**Table of lattice parameter a and density for crystals of space group I-42m that contain sulfur**

The data cover 14 crystals of space group I-42m that contain sulfur. Their lattice parameter a and density were computed in UPET at the PET-MAD-S 1.6 level. The mean atomic mass is not a result of the calculations. It follows from the formula.

```
crystal    mean atomic mass (u)  a (Å)  density (g/cm³)
Na2SrGeS4                    42   7.17              2.9
ZrHf2SnS8                    69   6.19              5.5
Cu2HgSnS4                    72   5.60              5.6
MgCu2SnS4                    50   5.52              4.0
Cu2HgGeS4                    66   5.51              5.5
ZnAg2SnS4                    66   5.47              4.8
MgZn3S4                      44   5.46              3.6
ZnAu2SnS4                    88   5.46              6.5
TiCu4S4                      48   5.43              4.6
Cu3SbS4                      55   5.37              4.7
Zn2AlCuS4                    44   5.35              3.8
ZnAu2GeS4                    83   5.32              6.5
NbCu3S4                      51   5.31              4.6
ZnAu2SiS4                    77   5.24              6.3
```

No clear link between the lattice parameter a and the density appears in these data.